We calculated the net spin moment per atom and density of states near the Fermi level for 12 crystals that contain titanium, using AM05 in VASP, and collected the results in the table that follows. Before any of this, the structures had been relaxed with a different method, PBE. Unlike the other columns, the mean atomic mass follows from the formula alone.

```
crystal    structure  mean atomic mass (u)  net moment per atom (μB)  DOS within 0.2 eV of the Fermi level (states/eV per atom)
TiNbCN          P3m1                 41.70                       0.0                                                       0.76
MgTiCu2       P4/mmm                 49.82                       0.1                                                       0.76
TiIn3N4        Pm-3m                 56.04                       0.1                                                       0.33
HfTi2PbO6        R32                 57.74                       0.1                                                       0.50
KTi2TaO6        P4mm                 41.18                       0.1                                                       0.31
SrHfTi2O6        R32                 45.78                       0.1                                                       0.43
BaHfTi2O6        R32                 50.75                       0.2                                                       0.40
TiVO4          I-4m2                 27.13                       0.2                                                       0.55
TiVO4           Cmmm                 27.13                       0.2                                                       0.49
La2TiFeO6     P4/mmm                 47.75                       0.3                                                       0.29
TiAl2Pt      Heusler                 74.23                       0.5                                                       0.85
TiFeS2         P-3m1                 41.96                       0.5                                                       0.80
```

As far as this table goes, the density of states near the Fermi level and the net spin moment per atom have no clear connection.